I computed the lattice parameter b, effective hole mass and effective electron mass for 14 crystals of space group Pm that contain tellurium with LDA, using CP2K 2026.2, and collect the results in the following table.

| crystal | b (Å) | hole mass (mₑ) | electron mass (mₑ) |
|---|---|---|---|
| MgZnCd2Te4 | 4.466 | 0.2 | 0.086 |
| AlInTeSe | 3.985 | 0.2 | 0.119 |
| Mg3CdTe4 | 4.552 | 0.4 | 0.132 |
| Ga4TeSeS2 | 3.787 | 0.5 | 0.349 |
| Zn4TeSeS2 | 3.932 | 0.3 | 0.126 |
| Al4Te2SeS | 3.839 | 0.5 | 0.494 |
| Sc3SbTe3Se3 | 3.972 | 0.3 | 0.775 |
| Al4TeSeS2 | 3.765 | 0.7 | 0.497 |
| MgZn2CdTe4 | 4.384 | 0.2 | 0.093 |
| Ga4Te2SeS | 3.857 | 0.2 | 0.280 |
| ZnCd2HgTe4 | 4.479 | 0.1 | 0.038 |
| Mo4Te7S | 3.463 | 2.0 | 0.611 |
| Mg2ZnCdTe4 | 4.459 | 0.3 | 0.119 |
| Zn4Te3Se | 4.176 | 0.2 | 0.098 |

The lattice parameter b and the effective electron mass tend to move in opposite directions: where the lattice parameter b is larger, the effective electron mass is mostly smaller. The tendency does not hold for Mg3CdTe4 and MgZn2CdTe4: although the lattice parameter b of Mg3CdTe4 (4.552 Å) is larger than that of MgZn2CdTe4 (4.384 Å), the effective electron mass of Mg3CdTe4 (0.132 mₑ) is larger than that of MgZn2CdTe4 (0.093 mₑ).